Calculations with MACE 0.3.16 at the MACE-MPA-0 level furnish the mean nearest-neighbour distance and density of the 8 crystals of space group Immm collected in the following table. Unlike the other columns, the mean atomic mass is fixed by the formula alone and was not calculated.

| crystal | mean nearest-neighbour distance (Å) | mean atomic mass (u) | density (g/cm³) |
|---|---|---|---|
| Pb3TeSe2 | 3.122 | 151.19 | 7.8 |
| Hf3V2N5 | 2.158 | 70.74 | 10.9 |
| NbPS | 2.488 | 51.98 | 5.3 |
| Zr3V2N5 | 2.181 | 44.56 | 6.7 |
| MgCd3F8 | 2.127 | 42.79 | 4.7 |
| Sc6InN7 | 2.245 | 34.47 | 4.9 |
| Ti3V2N5 | 2.073 | 31.55 | 5.8 |
| Mg4CdO5 | 2.120 | 28.96 | 4.6 |

The extremes of mean nearest-neighbour distance are found in Pb3TeSe2 (3.122 Å) and Ti3V2N5 (2.073 Å). The mean nearest-neighbour distance and the mean atomic mass broadly rise together: where the one is larger, the other is usually higher as well. Compare Sc6InN7 with Hf3V2N5. With 2.245 Å against 2.158 Å, Sc6InN7 has a larger mean nearest-neighbour distance, yet its mean atomic mass of 34.47 u is lower than the 70.74 u of Hf3V2N5. Down the group, the mean nearest-neighbour distance follows no single direction: Ti3V2N5 2.073 Å, Zr3V2N5 2.181 Å, Hf3V2N5 2.158 Å.